Computed c-axis phonon-limited resistivity at 300 K, longitudinal speed of sound and basal-plane product of resistivity and mean free path in a set of crystals of space group P3m1

The table below lists c-axis phonon-limited resistivity at 300 K, longitudinal speed of sound and basal-plane product of resistivity and mean free path for 13 crystals of space group P3m1, calculated with PBEsol in the unnamed plane-wave code.

<table>
<tr><th>crystal</th><th>c-axis phonon-limited resistivity at 300 K (μΩ cm)</th><th>longitudinal speed of sound (km/s)</th><th>basal-plane product of resistivity and mean free path (×10⁻¹⁶ Ω m²)</th></tr>
<tr><td>TaMoCO</td><td>182.91</td><td>5.87</td><td>8.07</td></tr>
<tr><td>TaSiC2</td><td>60.22</td><td>6.51</td><td>14.48</td></tr>
<tr><td>NbW2CN2</td><td>28.09</td><td>7.08</td><td>12.01</td></tr>
<tr><td>AgPdSnSb</td><td>21.41</td><td>3.75</td><td>10.16</td></tr>
<tr><td>Hf2TiCN2</td><td>20.87</td><td>6.74</td><td>8.75</td></tr>
<tr><td>AlCuPt2</td><td>16.92</td><td>4.65</td><td>9.07</td></tr>
<tr><td>Ta3MoC2</td><td>15.17</td><td>5.83</td><td>17.56</td></tr>
<tr><td>InCuPd2</td><td>14.56</td><td>4.28</td><td>9.41</td></tr>
<tr><td>NbVBC</td><td>11.31</td><td>8.54</td><td>7.84</td></tr>
<tr><td>In3NiPd</td><td>11.19</td><td>4.40</td><td>13.00</td></tr>
<tr><td>GaCuAg</td><td>9.10</td><td>4.08</td><td>7.47</td></tr>
<tr><td>TaWC</td><td>9.01</td><td>5.73</td><td>11.61</td></tr>
<tr><td>AlCuAg</td><td>6.03</td><td>4.78</td><td>9.04</td></tr>
</table>

No clear connection between the c-axis phonon-limited resistivity at 300 K and the basal-plane product of resistivity and mean free path is apparent in these data. Among these crystals the basal-plane product of resistivity and mean free path is largest for Ta3MoC2 (17.56 ×10⁻¹⁶ Ω m²) and smallest for GaCuAg (7.47 ×10⁻¹⁶ Ω m²).